**Numerical results for films with (110) faces: density of states near the Fermi level and work function**

Calculations with PBE in VASP gave the density of states near the Fermi level and work function of 17 films with (110) faces, which the table reports. The geometries had been relaxed with LDA before the present calculations.

```
crystal         crystal structure                    film  DOS within 0.2 eV of the Fermi level (states/eV per atom)  work function (eV)
LaNiSi(110)                I4_1md                   7.3 Å                                                        0.7               3.382
HfN(110)                rock salt                   9.5 Å                                                        0.4               3.394
HfC(110)                rock salt                   4.9 Å                                                        0.5               3.591
TiCu(110)                  P4/mmm                   3.7 Å                                                        1.5               3.766
LiInO(110)                 P4/mmm                  10.4 Å                                                        0.2               3.861
Ti2Ag(110)                 I4/mmm                   8.1 Å                                                        1.4               3.874
MnS(110)                rock salt                  10.1 Å                                                        0.8               4.204
WMoSi4(110)                P4/mmm                   9.0 Å                                                        0.4               4.273
Ni3Sn2Sb2(110)               C2/m                  11.3 Å                                                        0.4               4.324
MnFe2Ni(110)               P4/mmm                   3.4 Å                                                        1.3               4.535
NbAlRu2(110)               P4/mmm                   8.7 Å                                                        0.5               4.545
AlRu(110)               CsCl type                  12.5 Å                                                        0.9               4.703
CoNiSiGe(110)                P4mm                   8.9 Å                                                        0.6               4.758
NbAs2(110)                   C2/m                   9.3 Å                                                        0.4               4.863
Au(110)                       fcc                   5.7 Å                                                        0.3               4.978
Mg3Ni2O5(110)                   –  8 Å, Ni at the surface                                                        0.4               5.030
Mg3Cu2O5(110)                   –  8 Å, Cu at the surface                                                        0.5               5.459
```

The density of states near the Fermi level is highest for TiCu(110), at 1.5 states/eV per atom, and lowest for LiInO(110), at 0.2 states/eV per atom. Ordering the crystals by density of states near the Fermi level gives no recognisable order in the work function.